Calculations with r2SCAN+rVV10 in VASP gave the maximum gap near the Fermi level and change in volume per atom of 6 point defects in crystals that contain indium, which the table reports.

```
crystal,crystal structure,defect,max. gap near the Fermi level (eV),change in volume (%)
In3AgP2Te2,P-4m2,25% Ge,0.42,1.06
YSc2InN4,R3m,"25% Mg, −2.4% biaxial strain in the (0001) plane",0.89,-0.12
In2SeS,P-6m2,25% Hg,0.29,-1.11
InSe,R3m,12.5% Au,0.35,-1.32
AlInSbP,R3m,25% Be,0.59,-3.44
InBr,Cmcm,"S-doped, cell of 24 atoms",0.48,-5.12
```

No consistent trend connects the change in volume per atom with the maximum gap near the Fermi level here.